**Table of maximum zone-centre phonon frequency without LO shift, transverse speed of sound, minimum optical phonon frequency and mean nearest-neighbour distance for crystals of space group Fd-3m**

We now look at 8 crystals of space group Fd-3m. Their maximum zone-centre phonon frequency without LO shift, transverse speed of sound, minimum optical phonon frequency and mean nearest-neighbour distance, as given below, come from SevenNet-l3i5 calculations carried out in SevenNet.

```json
[
  {"crystal": "LiReO4", "max. phonon at Γ, no LO shift (cm⁻¹)": 979.5, "transverse speed of sound (km/s)": 1.36, "min. optical phonon at Γ (cm⁻¹)": 61, "mean nearest-neighbour distance (Å)": 1.808},
  {"crystal": "Sc2Hf2O7", "max. phonon at Γ, no LO shift (cm⁻¹)": 794.9, "transverse speed of sound (km/s)": 3.45, "min. optical phonon at Γ (cm⁻¹)": -156, "mean nearest-neighbour distance (Å)": 2.101},
  {"crystal": "Sc2Ti2O7", "max. phonon at Γ, no LO shift (cm⁻¹)": 782.5, "transverse speed of sound (km/s)": 4.64, "min. optical phonon at Γ (cm⁻¹)": -153, "mean nearest-neighbour distance (Å)": 2.000},
  {"crystal": "Sc2Zr2O7", "max. phonon at Γ, no LO shift (cm⁻¹)": 763.0, "transverse speed of sound (km/s)": 3.89, "min. optical phonon at Γ (cm⁻¹)": -170, "mean nearest-neighbour distance (Å)": 2.129},
  {"crystal": "Sc2Sn2O7", "max. phonon at Γ, no LO shift (cm⁻¹)": 738.6, "transverse speed of sound (km/s)": 3.86, "min. optical phonon at Γ (cm⁻¹)": -81, "mean nearest-neighbour distance (Å)": 2.101},
  {"crystal": "Cd2Ru2O7", "max. phonon at Γ, no LO shift (cm⁻¹)": 638.9, "transverse speed of sound (km/s)": 3.11, "min. optical phonon at Γ (cm⁻¹)": 55, "mean nearest-neighbour distance (Å)": 2.021},
  {"crystal": "La2Mn2O7", "max. phonon at Γ, no LO shift (cm⁻¹)": 537.6, "transverse speed of sound (km/s)": 3.47, "min. optical phonon at Γ (cm⁻¹)": 35, "mean nearest-neighbour distance (Å)": 2.061},
  {"crystal": "Sr2NF", "max. phonon at Γ, no LO shift (cm⁻¹)": 401.2, "transverse speed of sound (km/s)": 2.69, "min. optical phonon at Γ (cm⁻¹)": 85, "mean nearest-neighbour distance (Å)": 2.638}
]
```

The transverse speed of sound ranges from 1.36 km/s for LiReO4 up to 4.64 km/s for Sc2Ti2O7. Crystals with a higher minimum optical phonon frequency mostly have a lower transverse speed of sound, although this is a tendency rather than a strict rule. Compare Sc2Sn2O7 with Sc2Hf2O7. Although the minimum optical phonon frequency of Sc2Sn2O7 (-81 cm⁻¹) is higher than that of Sc2Hf2O7 (-156 cm⁻¹), the transverse speed of sound of Sc2Sn2O7 (3.86 km/s) is higher than that of Sc2Hf2O7 (3.45 km/s). The 4 crystals that contain scandium have a mean transverse speed of sound of 3.96 km/s, while the others have a mean of 2.66 km/s.

A negative frequency in the table above marks an imaginary phonon mode. Whenever such a mode appears, we conclude that the structure is not stable in the form that was computed.